# The density, formation energy and volume per atom of crystals that contain rhodium

I used MACE 0.3.16 with MACE-MPA-0 to calculate the density, formation energy and volume per atom for 10 crystals that contain rhodium. The table gives the values I obtained.

| crystal | density (g/cm³) | formation energy (eV/atom) | volume per atom (Å³) |
|---|---|---|---|
| BaRh2As2 (I4/mmm) | 7.333 | -0.829 | 22.33 |
| Al3CoRhRu (Amm2) | 7.329 | -0.799 | 12.98 |
| Rh2P (antifluorite) | 9.341 | -0.798 | 14.03 |
| Rh3Te4 (C2/m) | 8.547 | -0.424 | 22.74 |
| Mn2Rh2SbAs3 (Pm) | 8.362 | -0.331 | 16.44 |
| LiPtRhBi (F-43m) | 12.567 | -0.283 | 16.98 |
| RhIrMo6 (Pm-3) | 11.792 | -0.073 | 15.33 |
| Pt5Rh2Ru7 (P3m1) | 15.403 | 0.013 | 14.54 |
| Ni2Pd2Rh3 (R3m) | 11.047 | 0.050 | 13.72 |
| PdRh3 (Imm2) | 11.976 | 0.109 | 14.39 |

As far as I can see, the formation energy tends to be higher where the density is higher, with some exceptions. An example that breaks the pattern is LiPtRhBi compared with Ni2Pd2Rh3. Its density (12.567 g/cm³) is higher than that of Ni2Pd2Rh3 (11.047 g/cm³), and still its formation energy (-0.283 eV/atom) is lower than the 0.050 eV/atom of Ni2Pd2Rh3.

Rh2P and Mn2Rh2SbAs3 also do not follow the pattern. With 9.341 g/cm³, Rh2P has the higher density of the two (Mn2Rh2SbAs3 has 8.362 g/cm³), but its formation energy is lower: -0.798 eV/atom for Rh2P and -0.331 eV/atom for Mn2Rh2SbAs3. I found the highest density for Pt5Rh2Ru7, at 15.403 g/cm³, while the lowest belongs to Al3CoRhRu, at 7.329 g/cm³.